Films with (001) faces that contain silicon with their computed density of states near the Fermi level and work function

The table below lists the density of states near the Fermi level and work function of 11 films with (001) faces that contain silicon. All values were calculated with PBEsol in VASP 6.6.1. Be aware that the structures were not relaxed with the same method. The relaxation was done earlier with PBE.

| crystal | crystal structure | film | DOS within 0.2 eV of the Fermi level (states/eV per atom) | work function (eV) |
|---|---|---|---|---|
| Ta3Si3GeSn2(001) | – | 13 Å, Sn at the surface | 0.628 | 4.233 |
| WSi2(001) | I4/mmm | 15.7 Å | 0.399 | 4.545 |
| Ta3Si5Ge(001) | – | 13 Å, Si at the surface | 0.630 | 4.327 |
| Mn2SiGe(001) | P2_1 | 13.8 Å | 0.756 | 4.329 |
| PtSi(001) | Pnma | 6.0 Å | 0.541 | 4.753 |
| Co3NiSi4(001) | P2_1 | 8.9 Å | 0.500 | 4.746 |
| SrSi(001) | Cmcm | 6.1 Å | 1.088 | 3.046 |
| TiVSi4(001) | P2/c | 8.1 Å | 0.649 | 4.207 |
| TiSi2(001) | Cmcm | 7.2 Å | 0.464 | 4.498 |
| NbW2Si6(001) | C2/m | 9.0 Å | 0.525 | 4.306 |
| Ni3Si2Ge(001) | – | 8 Å, Ge at the surface | 0.396 | 4.601 |

Of all entries, SrSi(001) has the highest density of states near the Fermi level (1.088 states/eV per atom) and Ni3Si2Ge(001) has the lowest density of states near the Fermi level (0.396 states/eV per atom). There is a general tendency for a higher density of states near the Fermi level to go with a smaller work function. Do not expect it to hold for every pair. The trend does not hold for Mn2SiGe(001) compared with Ta3Si3GeSn2(001). Although Mn2SiGe(001) has the higher density of states near the Fermi level, 0.756 states/eV per atom against 0.628 states/eV per atom, its work function of 4.329 eV is larger than the 4.233 eV of Ta3Si3GeSn2(001). The same kind of exception appears for PtSi(001) and WSi2(001). The density of states near the Fermi level of PtSi(001) is higher (0.541 states/eV per atom against 0.399 states/eV per atom for WSi2(001)), and still its work function is larger, with 4.753 eV compared with 4.545 eV.